Formation energy and band gap across a set of crystals that contain oxygen

For 8 crystals that contain oxygen, we calculated the formation energy and band gap with PBEsol in Quantum ESPRESSO 7.5, and the results are listed in the table. The mean atomic mass in the table is not a calculated result. It follows directly from the chemical formula. With PBEsol, calculated band gaps usually come out smaller than measured ones.

```
crystal	structure	formation energy (eV/atom)	mean atomic mass (u)	band gap (eV)
Ti3SnO8	P3m1	-2.600	33	3.6
Mg2Ga3InO8	R-3m	-2.136	36	2.7
NbNO	I4_1md	-1.787	41	1.0
Ba3Ti2SnO9	Cmmm	-2.914	51	2.3
Ba4TiRuSn2O12	I4/mmm	-2.408	56	0.0
Zr2SnO3	P-6m2	-2.210	58	0.0
TaRuSn2O6	Pmm2	-1.628	62	0.0
Sr2HgOsO6	Fm-3m	-1.611	66	0.0
```

Here band gap and mean atomic mass tend to go in opposite directions: where the band gap is larger, the mean atomic mass is mostly lower. Ba3Ti2SnO9 and NbNO run against this: Ba3Ti2SnO9 has the larger band gap (2.3 eV against 1.0 eV), yet its mean atomic mass is higher (51 u against 41 u).